Results for crystals of three elements: density and volume per atom

Calculations with PET-MAD-S 1.6 in UPET 0.3.1 gave the density and volume per atom of 10 crystals of three elements. These values are collected in the table.

```
crystal  structure  density (g/cm³)  volume per atom (Å³)
NbPdGe      P4/nmm              9.0                 16.65
NbMo3N4       C2/m              8.9                 10.22
NbVN2        P-6m2              7.3                  9.73
SnPbTe2       Pmm2              7.1                 34.10
Al2BiP        R-3m              5.9                 20.59
MgHgSe2     P6_3mc              5.7                 28.04
SrSnSe2       Imma              5.2                 29.24
SiGe2C        Pmm2              4.6                 16.73
ZrIn2F6       C2/m              4.1                 19.41
Si2GeC2        R3m              4.1                 12.44
```

Of the crystals listed, 3 contain niobium. Their density averages 8.4 g/cm³, against 5.2 g/cm³ for the others. The table shows no clear relation between the density and the volume per atom. The density follows from two numbers. One is the mean atomic mass in u. The other is the volume per atom in Å³. Their ratio times 1.6605 is the density in g/cm³.